Crystals that contain molybdenum with their calculated mean nearest-neighbour distance and density

This table gives calculated mean nearest-neighbour distance and density for 12 crystals that contain molybdenum. The method is PET-OMat-S, and the calculations were done in UPET.

| crystal | structure | mean nearest-neighbour distance (Å) | density (g/cm³) |
|---|---|---|---|
| BaMoP2O8 | P-3m1 | 1.6997 | 3.85 |
| MoSnO5 | Pmn2_1 | 1.8809 | 4.84 |
| Mo2AlC | P6_3/mmc | 2.2845 | 7.16 |
| FeMoP | Pnma | 2.2865 | 8.33 |
| Cs2TlMoF6 | Fm-3m | 2.4217 | 5.11 |
| Al2Co3Mo | P4/mmm | 2.4824 | 7.52 |
| Mo5Si3 | P6_3/mcm | 2.5181 | 8.02 |
| NiRu2Mo | P2/m | 2.5569 | 10.77 |
| NbMo3 | P2_1/m | 2.6472 | 9.44 |
| TaCo3Ru3Mo | P-4m2 | 2.6525 | 11.88 |
| VMo3 | Fm-3m | 2.6999 | 9.28 |
| Ta2WMo3 | P4/mmm | 2.7694 | 13.95 |

Crystals with a higher density tend to have a larger mean nearest-neighbour distance as well. Compare FeMoP with Al2Co3Mo. With 8.33 g/cm³ against 7.52 g/cm³, FeMoP has the higher density. Its mean nearest-neighbour distance, however, is smaller, at 2.2865 Å against 2.4824 Å. Ta2WMo3 has the highest density in the table, 13.95 g/cm³. The lowest density belongs to BaMoP2O8, at 3.85 g/cm³.